# Band gaps across crystals of space group Pm

This table gives calculated band gaps for 11 crystals of space group Pm. The calculations used rSCAN and were run in VASP. The geometries used here had been relaxed with PBEsol first. Unlike the other columns, the mean atomic mass needs no calculation. The formula gives it.

| crystal | band gap (eV) | mean atomic mass (u) |
|---|---|---|
| PdPt3Si2Ge2 | 0.00 | 111.64 |
| TiCoNi2Ge4 | 0.00 | 64.34 |
| ZrTi2PtSi4 | 0.00 | 61.80 |
| TaNb3Si3Ge | 0.00 | 77.07 |
| CoNi2PtSi4 | 0.00 | 60.47 |
| Al4Sb2AsP | 0.79 | 57.17 |
| Cd4TeSe2S | 0.89 | 95.91 |
| MgCd2HgTe4 | 1.10 | 120.01 |
| MgZn2CdTe4 | 1.57 | 97.23 |
| MgZn2CdSe4 | 1.69 | 72.92 |
| MgZn2CdS4 | 2.41 | 49.46 |

- In this set, the band gap and the mean atomic mass seem to vary independently of each other.
- Averaged over the 3 crystals that contain zinc, the band gap is 1.89 eV. For the others it is 0.35 eV.
- Swapping one element for the next one down its group lowers the band gap each time: MgZn2CdS4 2.41 eV, MgZn2CdSe4 1.69 eV, MgZn2CdTe4 1.57 eV.